## Calculated mean nearest-neighbour distance and formation energy for crystals of space group I-4m2 that contain carbon

Below are 9 crystals of space group I-4m2 that contain carbon. Their mean nearest-neighbour distance and formation energy come from calculations with PBEsol, run in VASP 6.6.1. The mean atomic mass follows from the formula alone. No calculation of the crystal is needed for it.

| crystal | mean atomic mass (u) | mean nearest-neighbour distance (Å) | formation energy (eV/atom) |
|---|---|---|---|
| Ta2Ge2SnC | 106.31 | 2.342 | 0.3055 |
| Ta3WSi4C8 | 58.44 | 1.956 | 0.2738 |
| Si4C | 24.87 | 2.117 | 0.2394 |
| Si5C | 25.41 | 2.160 | 0.2262 |
| NbMnC | 53.29 | 1.994 | −0.0946 |
| TaMnC | 82.63 | 2.003 | −0.1061 |
| Er2H2C | 69.71 | 2.178 | −0.1162 |
| VMnC | 39.30 | 1.907 | −0.2299 |
| Hf4CN | 123.33 | 2.218 | −1.0372 |

The formation energy does not follow the mean atomic mass in any obvious way. Neither one rises or falls with the other across the table. Of the crystals in the table, 3 contain silicon. These have a mean formation energy of 0.2465 eV/atom. The other crystals have a mean of −0.2131 eV/atom.